The maximum atomic spin moments in this table rest on calculations with r2SCAN in VASP 6.6.1 and cover 10 crystals that contain chromium. The calculations use crystal structures relaxed beforehand with another method, PBE+U. Unlike the other columns, the mean atomic mass follows directly from the formula, not from the calculations.

```
crystal              max. spin moment of an atom (μB)  mean atomic mass (u)
KNbCr3O9 (Pmn2_1)                                 2.4                    31
CrTlW2O8 (P-3m1)                                  2.8                    63
Ba2CrOsO6 (Fm-3m)                                 2.7                    61
TiCr2O6 (P4_2/mnm)                                2.3                    28
BaCrFeO4 (Cm)                                     3.9                    44
CrGa2O5 (Cmcm)                                    2.1                    34
Ca2MnCr3O9 (P2_1/m)                               4.0                    29
NaNbCr2O6 (R3)                                    2.9                    32
Cr3In4FeO8 (R-3m)                                 4.1                    50
Mg3Cr8FeO16 (Cm)                                  3.6                    29
```

Of all entries, Cr3In4FeO8 has the largest maximum atomic spin moment (4.1 μB) and CrGa2O5 the smallest maximum atomic spin moment (2.1 μB). Knowing the maximum atomic spin moment of a crystal here says little about its mean atomic mass. Averaged over the 3 crystals that contain iron, the maximum atomic spin moment is 3.9 μB. The remaining crystals average 2.7 μB.